## Calculated mean nearest-neighbour distance and formation energy of crystals of three elements

For 7 crystals of three elements, the mean nearest-neighbour distance and formation energy listed here were calculated with PET-OMat-S, using UPET. The mean atomic mass is given by the chemical formula alone and was not calculated.

| crystal | structure | mean nearest-neighbour distance (Å) | mean atomic mass (u) | formation energy (eV/atom) |
|---|---|---|---|---|
| Au3PdSn | P3m1 | 2.7641 | 163.21 | −0.15 |
| NbSbTe8 | P4/m | 2.9269 | 123.55 | −0.14 |
| TlFe3Te3 | P6_3/m | 2.7318 | 107.82 | −0.14 |
| RuOs3P8 | C2/m | 2.2954 | 76.63 | −0.55 |
| Ta2Nb3C5 | C2/m | 2.2293 | 70.07 | −0.58 |
| CuWN2 | P6_3/mmc | 2.1408 | 68.85 | 0.06 |
| Ga3AsP2 | P-4m2 | 2.4137 | 57.67 | −0.38 |

As a rule, the mean nearest-neighbour distance tends to be larger where the mean atomic mass is higher. Against this tendency, Ta2Nb3C5 has a higher mean atomic mass than Ga3AsP2 (70.07 u against 57.67 u) but a smaller mean nearest-neighbour distance (2.2293 Å against 2.4137 Å).